**Distance to the site's neighbours and change in volume per atom, point defects in crystals that contain arsenic**

Distance to the site's neighbours and change in volume per atom were calculated for 7 point defects in crystals that contain arsenic with PBEsol in Quantum ESPRESSO 7.5 and are collected below.

```
crystal	crystal structure	defect	mean distance to neighbours (Å)	change in volume (%)
Al2SbAs	P-4m2	Ge-doped, cell of 32 atoms	2.4719	0.16
Ca2AuAs	Immm	6.25% Na, −3% biaxial strain in the (110) plane	3.2434	-0.46
CaFe2As2	I4/mmm	Ge-doped, cell of 25 atoms	2.3087	0.02
B6As	R-3m	Se-doped, cell of 28 atoms	1.9966	0.55
MgGeAs2	I-42d	In-doped, cell of 32 atoms	2.6090	1.40
Ga2InAs2P	P3m1	25% Si	2.3896	-0.61
TaAs2	C2/m	25% Nb	2.8405	0.08
```

In this set, change in volume per atom does not follow distance to the site's neighbours in any clear way. In-doped MgGeAs2 has the largest change in volume per atom in the table, 1.40 %. Ga2InAs2P with 25% Si has the smallest, -0.61 %.